Crystals that contain vanadium, computed net spin moments per atom

This table covers 10 crystals that contain vanadium. The columns give net spin moments per atom, calculated with rev-vdW-DF2 in VASP. The structures used here come from a relaxation with r2SCAN. That step came first. The mean atomic mass follows directly from the formula. It was not calculated.

```
crystal,structure,mean atomic mass (u),net moment per atom (μB)
VCrO3,R3c,30.19,1.004
VMnO3,R3c,30.78,0.938
VAg3,Cu3Au type,93.64,0.875
VCu3,P6_3/mmc,60.40,0.447
V3MoO8,C2/m,31.40,0.384
V3MoSe8,C2/m,73.38,0.369
VO2,rutile,27.65,0.334
Zr2NbVO8,I-4,37.86,0.167
ZrHfNbVO8,I-4,45.13,0.167
Hf2NbVO8,I-4,52.40,0.167
```

The net spin moment per atom varies without clear relation to the mean atomic mass. For the 3 crystals that contain niobium, the net spin moment per atom averages 0.167 μB. For the remaining crystals it averages 0.622 μB.